SevenNet 0.13.0 calculations with SevenNet-0 gave the mean nearest-neighbour distance and lattice parameter b of the 7 crystals of space group Pnma that contain hydrogen set out in the table. The column of mean atomic mass comes from the chemical formula, not from the calculations.

| crystal | mean nearest-neighbour distance (Å) | b (Å) | mean atomic mass (u) |
|---|---|---|---|
| CaH2 | 2.286 | 3.58 | 14.0 |
| AlHO2 | 1.382 | 2.87 | 15.0 |
| ScHO2 | 1.459 | 3.24 | 19.5 |
| CrHO2 | 1.402 | 3.05 | 21.3 |
| FeHO2 | 1.419 | 3.06 | 22.2 |
| GaHO2 | 1.406 | 3.01 | 25.7 |
| SrH2 | 2.471 | 3.86 | 29.9 |

The largest mean nearest-neighbour distance in the table belongs to SrH2 (2.471 Å), and the smallest to AlHO2 (1.382 Å). Where the lattice parameter b is larger, the mean nearest-neighbour distance is mostly larger as well, though not in every case. It does not hold for CrHO2 against GaHO2: lattice parameter b 3.05 Å against 3.01 Å, but mean nearest-neighbour distance 1.402 Å against 1.406 Å, so the mean nearest-neighbour distance of CrHO2 is smaller.